I ran rSCAN calculations in Quantum ESPRESSO for 7 crystals that contain cadmium, and the table gives the resulting effective electron mass and band gap. Structural relaxation was carried out separately, with r2SCAN, prior to these calculations.

| crystal | electron mass (mₑ) | band gap (eV) |
|---|---|---|
| RbCdBr3 (cubic perovskite) | 0.17 | 1.18 |
| Zn3CdO4 (Amm2) | 0.15 | 0.74 |
| ZrCdN2 (P3m1) | 0.26 | 1.54 |
| CsRbCd2Br6 (Fm-3m) | 0.17 | 1.16 |
| CdF2 (fluorite) | 0.39 | 3.59 |
| CsCdBr3 (cubic perovskite) | 0.17 | 1.13 |
| Mg2ZnCdO4 (P3m1) | 0.30 | 1.21 |

On the whole, the band gap follows the effective electron mass: where the effective electron mass is larger, the band gap is usually larger too. An exception is Mg2ZnCdO4: its effective electron mass (0.30 mₑ) is larger than that of ZrCdN2 (0.26 mₑ), yet its band gap (1.21 eV) is smaller than that of ZrCdN2 (1.54 eV). Averaged over the 3 crystals that contain bromine, the effective electron mass is 0.17 mₑ. For the rest of the table the mean is 0.28 mₑ.